### Calculated maximum atomic spin moments of crystals that contain selenium

Here we compare 13 crystals that contain selenium in terms of their maximum atomic spin moments. The values were computed with PBE, using CP2K. These calculations start from structures previously relaxed with PBEsol. Only the mean atomic mass is not a calculated quantity here. It is determined by the chemical formula. It should be kept in mind that some of these crystals exist only on paper. The calculations do not show whether each of them can actually be made.

| crystal | structure | mean atomic mass (u) | max. spin moment of an atom (μB) |
|---|---|---|---|
| MnZnSe2 | P3m1 | 69.6 | 4.7 |
| MnBi2Se4 | C2/m | 112.7 | 4.7 |
| MnMo6Se8 | R-3 | 84.2 | 4.6 |
| MnZnTeSe | Cm | 81.7 | 4.4 |
| MnCuTeSe | Cm | 81.3 | 4.1 |
| NaCrSe2 | R-3m | 58.2 | 3.4 |
| ZnCr2Se4 | spinel | 69.3 | 3.3 |
| NbCr2AlSe6 | R3 | 69.8 | 3.1 |
| MnSe2 | Pnma | 71.0 | 2.9 |
| CdCoTeSe | Cm | 94.5 | 2.0 |
| TaVSe5 | I4mm | 89.5 | 0.9 |
| Cu2SeSO8 | Amm2 | 30.5 | 0.8 |
| AlMo4Se8 | F-43m | 80.2 | 0.2 |

Averaged over the 6 crystals that contain manganese, the maximum atomic spin moment is 4.2 μB, compared with 2.0 μB for the remaining ones. The mean atomic mass does not follow the maximum atomic spin moment in any recognisable way across this set.